**Results for crystals that contain carbon: mean nearest-neighbour distance and minimum direct gap**

The table below lists mean nearest-neighbour distance and minimum direct gap for 15 crystals that contain carbon, all calculated with r2SCAN+D3(BJ)-ATM in the unnamed plane-wave code.

| crystal | mean nearest-neighbour distance (Å) | minimum direct gap (eV) |
|---|---|---|
| H4CSN2 (Pmc2_1) | 1.14 | 3.71 |
| H10C15O2 (P-1) | 1.15 | 1.91 |
| H6C8O (P2_1) | 1.17 | 3.03 |
| H3SeC4 (P2_1/c) | 1.22 | 2.59 |
| H2SeC4N (P2_1/c) | 1.28 | 2.97 |
| HC2N3 (Cmc2_1) | 1.31 | 5.34 |
| ZnH10C10I4N2 (P2_1/c) | 1.38 | 1.39 |
| CO2 (P6_222) | 1.38 | 7.23 |
| CO2 (P3_121) | 1.39 | 7.24 |
| CO2 (I-42d) | 1.39 | 8.97 |
| SeC2S2N2 (Pnma) | 1.46 | 2.60 |
| TeH2C6S2I2 (P-1) | 1.52 | 0.80 |
| Hf2CN4 (P-3m1) | 1.71 | 3.10 |
| Al4C3 (R-3m) | 1.96 | 2.40 |
| Ga4C3 (R-3m) | 2.00 | 1.52 |

The minimum direct gap is largest for CO2 (I-42d), at 8.97 eV, and smallest for TeH2C6S2I2, at 0.80 eV. There is no obvious pattern connecting minimum direct gap with mean nearest-neighbour distance in the table. Averaged over the 5 crystals that contain oxygen, the minimum direct gap is 5.68 eV. The others average 2.64 eV.